We report calculated longitudinal speed of sound, elastic constant C44 and transverse speed of sound for 11 crystals of two elements. Calculations used PET-MAD-S 1.6 in UPET 0.3.1.

| crystal | structure | longitudinal speed of sound (km/s) | C44 (GPa) | transverse speed of sound (km/s) |
|---|---|---|---|---|
| GaN | rock salt | 7.829 | 218.6 | 4.5 |
| MoH2 | fluorite | 6.761 | 125.0 | 3.8 |
| GaP | rock salt | 5.837 | 49.6 | 3.3 |
| LaN | rock salt | 5.795 | 69.6 | 3.3 |
| Al3Ir | Cu3Au type | 5.343 | 58.0 | 2.8 |
| Sc3Ru2 | P6_3/m | 5.007 | 28.4 | 2.3 |
| InP | rock salt | 4.971 | 43.6 | 2.9 |
| SnF2 | fluorite | 4.571 | 19.6 | 2.0 |
| Zr2Zn | I4/mmm | 4.473 | 72.5 | 2.2 |
| InRh | CsCl type | 4.354 | 77.0 | 2.1 |
| TaNb6 | I4/mmm | 3.617 | 6.2 | 1.1 |

In most cases the longitudinal speed of sound is higher where the transverse speed of sound is higher. InP deviates from this trend: its transverse speed of sound (2.9 km/s) exceeds that of Al3Ir (2.8 km/s), yet its longitudinal speed of sound (4.971 km/s) is lower than that of Al3Ir (5.343 km/s). GaN has the highest longitudinal speed of sound in the table (7.829 km/s), and TaNb6 has the lowest longitudinal speed of sound (3.617 km/s).